# Computed values: substitution energy, distance to the site's neighbours and change in volume per atom of nitrogen-doped crystals

The unnamed code was used with r2SCAN to calculate the substitution energy, distance to the site's neighbours and change in volume per atom of 14 nitrogen-doped crystals. The table gives the results.

```
crystal    crystal structure                     defect  substitution energy (eV)  mean distance to neighbours (Å)  change in volume (%)
Si9C                     R3m  N-doped, cell of 40 atoms                      −1.7                            1.671                  2.04
Mg2SiO4                P-3m1  N-doped, cell of 42 atoms                       6.1                            1.677                  0.67
SiO2                  P6_322  N-doped, cell of 36 atoms                       5.7                            1.681                  0.64
Ga3BSbP3                Pmm2  N-doped, cell of 32 atoms                       1.2                            1.801                 −1.07
In2Ni3Se2               R-3m  N-doped, cell of 28 atoms                       1.5                            1.847                 −2.70
Re3MoO12              P4/mmm  N-doped, cell of 32 atoms                       3.4                            1.881                  0.65
CuAsS                   Pnma  N-doped, cell of 24 atoms                       2.0                            1.927                 −3.67
HfSi5C6                   Pm  N-doped, cell of 24 atoms                      −0.3                            1.952                 −0.88
LiTi2O4                 Imm2  N-doped, cell of 35 atoms                       2.6                            1.980                  0.98
HfTiSe4                   Pc  N-doped, cell of 24 atoms                       1.1                            2.000                 −0.08
Mo2C                   P-31m  N-doped, cell of 27 atoms                      −0.6                            2.094                 −0.26
Ti8C5                   R-3m  N-doped, cell of 52 atoms                      −2.1                            2.149                 −0.38
TiFe4Si3              P4/mmm  N-doped, cell of 32 atoms                       3.3                            2.327                  1.02
La3GaO                 Pm-3m  N-doped, cell of 35 atoms                       2.6                            2.490                  0.50
```

The distance to the site's neighbours and the substitution energy are not clearly related here. No charged defects are included. The energies are for atom exchange with the pure elements.